Calculations with EAM in LAMMPS 22 Jul 2025 give the mean nearest-neighbour distance and surface energy of the 11 films that contain gold collected in the table.

```
crystal       crystal structure    film  mean nearest-neighbour distance (Å)  surface energy (J/m²)
AgAuPt2(010)               C2/m   8.4 Å                               2.6640                  1.719
Fe2CoAu(110)               Pmmm   6.4 Å                               2.5294                  1.437
TiAu4(110)                 I4/m  13.7 Å                               2.8028                  1.158
Ag8Au(110)               I4/mmm  12.2 Å                               2.8446                  0.913
Au2Pd(001)               I4/mmm  17.8 Å                               2.7939                  1.113
AlAu4(10-11)               R-3m  10.3 Å                               2.7685                  1.073
Ag3Au(11-20)               R-3m   5.7 Å                               2.7612                  1.091
Cu3Au2(001)                C2/m   5.6 Å                               2.5299                  1.490
AgAu(101)                P4/mmm  12.0 Å                               2.7824                  0.951
AgAu4(001)                 Immm  14.7 Å                               2.7877                  1.221
Cu5Au(001)                 P2/m   6.4 Å                               2.5675                  1.311
```

The mean nearest-neighbour distance ranges from 2.5294 Å for Fe2CoAu(110) to 2.8446 Å for Ag8Au(110). By and large, the mean nearest-neighbour distance falls as the surface energy rises in this table, so that a higher surface energy usually means a smaller mean nearest-neighbour distance. Compare TiAu4(110) with AlAu4(10-11). The surface energy of TiAu4(110) is 1.158 J/m², that of AlAu4(10-11) 1.073 J/m², and yet the mean nearest-neighbour distance of TiAu4(110) (2.8028 Å) is larger than that of AlAu4(10-11) (2.7685 Å). Likewise, AgAu4(001) and Ag3Au(11-20) do not follow the pattern. The surface energy of AgAu4(001) is higher than that of Ag3Au(11-20) (1.221 J/m² and 1.091 J/m² respectively), whereas its mean nearest-neighbour distance is larger (2.7877 Å against 2.7612 Å).